Using VASP and LDA, I worked out the band gap, electron affinity, mean nearest-neighbour distance and ionisation energy of 6 sheets that contain germanium. The results are gathered in the table.

| crystal | form | band gap (eV) | electron affinity (eV) | mean nearest-neighbour distance (Å) | ionisation energy (eV) |
|---|---|---|---|---|---|
| GeC | turned 180°, C over a hollow | 1.0 | 4.2 | 1.8613 | 5.251 |
| MgGe2O3 | single layer | 2.5 | 2.5 | 1.9599 | 4.942 |
| GeS | single layer | 1.2 | 3.5 | 2.3643 | 4.677 |
| Ge4Te2SeS | single layer | 0.8 | 3.6 | 2.5519 | 4.319 |
| Sc2GeTe4 | single layer | 0.6 | 4.8 | 2.8465 | 5.404 |
| GeBi2Te4 | single layer | 0.9 | 4.4 | 2.9931 | 5.326 |

If I sort the table by band gap, MgGe2O3 comes out on top at 2.5 eV and Sc2GeTe4 at the bottom at 0.6 eV. As a rule of thumb, the band gap and the electron affinity pull in opposite directions here: where the band gap is larger, the electron affinity tends to be smaller. The tendency does not hold for GeC compared with Ge4Te2SeS. Although the band gap of GeC is larger (1.0 eV against 0.8 eV), its electron affinity, 4.2 eV, is larger than the 3.6 eV of Ge4Te2SeS. On average, the band gap is 0.8 eV for the 3 crystals that contain tellurium and 1.6 eV for the rest.